**Table of crystals that contain tin with maximum atomic spin moment and maximum atomic orbital moment**

What follows is a table of 12 crystals that contain tin. The maximum atomic spin moment and maximum atomic orbital moment in it were calculated at the PBEsol+SOC level with VASP. Before these calculations, the structures had been relaxed with a different method, PBEsol. The mean atomic mass column needs no calculation at all, since the formula fixes it.

| crystal | structure | mean atomic mass (u) | max. spin moment of an atom (μB) | max. orbital moment of an atom (μB) |
|---|---|---|---|---|
| AlFe2Sn | Heusler | 64.3 | 0.173 | 0.011 |
| Co2AuSn | P4/mmm | 108.4 | 0.643 | 0.026 |
| AlFe2Sn | R-3m | 64.3 | 0.286 | 0.020 |
| Fe3Sn | P6_3/mmc | 71.6 | 2.209 | 0.058 |
| MnNi6Sn | P4/mmm | 65.7 | 3.077 | 0.018 |
| MnCu2SnS4 | I-4 | 53.6 | 4.030 | 0.004 |
| Co2NiSn | P4/mmm | 73.8 | 1.005 | 0.060 |
| FeSn | P6/mmm | 87.3 | 1.786 | 0.056 |
| Fe3Sn | Cu3Au type | 71.6 | 2.199 | 0.072 |
| MnSn2 | P4/mmm | 97.5 | 2.919 | 0.043 |
| CoRu5Sn6 | C2/m | 106.4 | 1.090 | 0.115 |
| MnAu2Sn | Heusler | 141.9 | 3.895 | 0.014 |

If you sort by maximum atomic spin moment, MnCu2SnS4 comes out on top with 4.030 μB and AlFe2Sn (Heusler) at the bottom with 0.173 μB. Maximum atomic spin moment and maximum atomic orbital moment don't seem to be connected in any obvious way here. The mean maximum atomic spin moment is 3.480 μB for the 4 crystals that contain manganese and 1.174 μB for all the others.